Below are the distance to the site's neighbours, density of states near the Fermi level and change in volume per atom for 12 point defects in crystals that contain silicon. I computed every value with PBEsol in VASP.

| crystal | crystal structure | defect | mean distance to neighbours (Å) | DOS within 0.4 eV of the Fermi level (states/eV per atom) | change in volume (%) |
|---|---|---|---|---|---|
| SiGePbC | R3m | 25% N | 1.78 | 0.172 | 1.033 |
| NbSi3C4 | P3m1 | 25% N | 2.12 | 0.219 | 3.707 |
| TaSiC2 | P3m1 | Bi-doped, cell of 36 atoms | 2.35 | 0.343 | 3.297 |
| CoNiSi4 | P4/mmm | 25% As, −1% biaxial strain in the (001) plane | 2.37 | 0.313 | 4.791 |
| NiSi | P2_13 | 12.5% Cu | 2.46 | 0.399 | 1.880 |
| SrAg2Si2 | I4/mmm | 25% Cu | 2.47 | 0.321 | -3.322 |
| Si2GeC | R3m | 7.14% Sb | 2.50 | 0.156 | 6.690 |
| WSi2 | I4/mmm | 5.56% Ni, −3.6% biaxial strain in the (001) plane | 2.55 | 0.290 | 1.056 |
| Ni3Si | R-3m | 8.33% Au, +1.2% biaxial strain in the (111) plane | 2.55 | 0.463 | 2.654 |
| Mo4SiGe7 | Pm | 7.14% Al | 2.60 | 0.194 | 0.001 |
| PtSi | Pnma | 25% Pd | 2.66 | 0.253 | -0.588 |
| ZrCuSi2 | P4/nmm | 25% Hf | 2.83 | 0.372 | -0.524 |

I get the lowest density of states near the Fermi level for Si2GeC with 7.14% Sb (0.156 states/eV per atom) and the highest density of states near the Fermi level for Ni3Si with 8.33% Au (0.463 states/eV per atom). The distance to the site's neighbours does not follow the density of states near the Fermi level in any obvious way here. The 3 crystals that contain germanium have a mean density of states near the Fermi level of 0.174 states/eV per atom, the others one of 0.330 states/eV per atom.